## Computed band gaps for crystals that contain lead

I computed the band gaps for 7 crystals that contain lead with LDA, using Elk 10.4.9, and collect the results in the following table. All structures were first relaxed with rVV10, and I used them as they were. The mean atomic mass is not a result of my calculations. It follows directly from the formula.

```
crystal  structure  band gap (eV)  mean atomic mass (u)
PbO         P4/nmm           1.25                111.60
PbTe     rock salt           0.76                167.40
ZnPbSe2     P6_3mc           0.58                107.63
ZnPbTe2     P6_3mc           0.46                131.94
SrPbPCl       Pmm2           0.35                 90.31
SrPbPBr       Pmm2           0.18                101.42
GePbC2       P-6m2           0.00                 75.96
```

In this table PbO has the largest band gap, 1.25 eV, and GePbC2 the smallest, 0.00 eV. Crystals with a higher mean atomic mass mostly have a larger band gap as well. The tendency does not hold for PbTe and PbO: although the mean atomic mass of PbTe (167.40 u) is higher than that of PbO (111.60 u), the band gap of PbTe (0.76 eV) is smaller than that of PbO (1.25 eV).